Outward shift of the neighbours, gap between filled and empty levels and maximum shift of a host atom of point defects in crystals that contain gallium

Here we have 8 point defects in crystals that contain gallium, and for each one the table lists the outward shift of the neighbours, gap between filled and empty levels and maximum shift of a host atom, which we calculated with PBE+D3(BJ) in GPAW 26.7.0.

| crystal | crystal structure | defect | mean outward shift of neighbours (Å) | gap between filled and empty levels (eV) | max. shift of a host atom (Å) |
|---|---|---|---|---|---|
| Ga5InTe6 | Cm | Ga vacancy (site 5 of 5), cell of 35 atoms | -0.285 | 0.00 | 0.752 |
| GaInSeS | P3m1 | In vacancy (next to 1 In and 3 S), cell of 47 atoms | -0.778 | 0.00 | 1.367 |
| GaP | zinc blende | P vacancy, cell of 31 atoms | -0.227 | 0.00 | 0.227 |
| Ga2TeS | P-6m2 | Te-on-S antisite, +1.5% biaxial strain in the (0001) plane, cell of 32 atoms | 0.114 | 0.04 | 0.116 |
| Ga2TeSe | P6_3mc | Se vacancy, cell of 31 atoms | -0.115 | 0.13 | 0.531 |
| Ga2In2TeSe3 | P3m1 | In-on-Ga antisite (next to 1 In and 3 Se), cell of 32 atoms | 0.125 | 0.27 | 0.161 |
| AlGaInAs3 | P3m1 | Al-on-Ga antisite, cell of 24 atoms | -0.014 | 0.34 | 0.016 |
| Ga4SeS3 | P3m1 | S vacancy (site 2 of 3), −2.4% biaxial strain in the (0001) plane, cell of 31 atoms | -0.201 | 0.62 | 0.205 |

There's a tendency here in the other direction. Where the maximum shift of a host atom is larger, the outward shift of the neighbours is usually smaller. Not every crystal fits, though. The In-on-Ga antisite in Ga2In2TeSe3 has a maximum shift of a host atom of 0.161 Å against 0.016 Å for the Al-on-Ga antisite in AlGaInAs3, but its outward shift of the neighbours, at 0.125 Å, is larger than the -0.014 Å of the Al-on-Ga antisite in AlGaInAs3. The outward shift of the neighbours spans from -0.778 Å for the In vacancy in GaInSeS up to 0.125 Å for the In-on-Ga antisite in Ga2In2TeSe3. Averaged over the 4 crystals that contain tellurium, the outward shift of the neighbours is -0.040 Å, while the others come to -0.305 Å.